13 point defects in crystals that contain yttrium are listed below with their gap between filled and empty levels and defect formation energy. All values were calculated with r2SCAN in VASP 6.6.1.

\begin{tabular}{lrrrr}
\hline
crystal & crystal structure & defect & gap between filled and empty levels (eV) & defect formation energy (eV) \\
\hline
Y2Zr2O7 & Fd-3m & Y vacancy, cell of 43 atoms & 0.0 & 15.18 \\
LaYO3 & P3m1 & O vacancy (3-fold site), cell of 29 atoms & 1.3 & 6.84 \\
YGa2N3 & P3m1 & Ga vacancy (site 1 of 2), cell of 23 atoms & 0.5 & 6.69 \\
YTaO4 & P2/c & O vacancy (4-fold site), cell of 23 atoms & 1.5 & 6.38 \\
YNbO4 & C2/c & O vacancy (4-fold site), cell of 23 atoms & 1.2 & 6.17 \\
YSc2InN4 & P2/m & In-on-Y antisite, cell of 32 atoms & 1.4 & 4.07 \\
Y3Sc2AlN6 & P3m1 & N vacancy (site 1 of 6), cell of 35 atoms & 0.0 & 3.19 \\
YSc4GaN6 & P2/m & N vacancy (site 1 of 4), cell of 23 atoms & 0.0 & 3.07 \\
YNiSb & half-Heusler & Ne interstitial, cell of 25 atoms & 0.3 & 2.04 \\
YScAlInN4 & P2/m & Y-on-Sc antisite, cell of 32 atoms & 1.9 & 0.86 \\
YScTa2O8 & P2 & Li interstitial, cell of 25 atoms & 0.0 & 0.78 \\
Y4Bi3Sb & Pm-3m & Sb-on-Bi antisite, cell of 32 atoms & 0.0 & -0.52 \\
YSc5In2N8 & R3m & Sc-on-In antisite (site 2 of 2), cell of 48 atoms & 1.0 & -4.48 \\
\hline
\end{tabular}

The Sc-on-In antisite in YSc5In2N8 sits at the bottom in defect formation energy with −4.48 eV. The Y vacancy in Y2Zr2O7 sits at the top with 15.18 eV. No clear relation between the gap between filled and empty levels and the defect formation energy is seen in this table. Of the listed crystals, 5 contain oxygen. Their mean defect formation energy is 7.07 eV, against 1.86 eV for the remainder.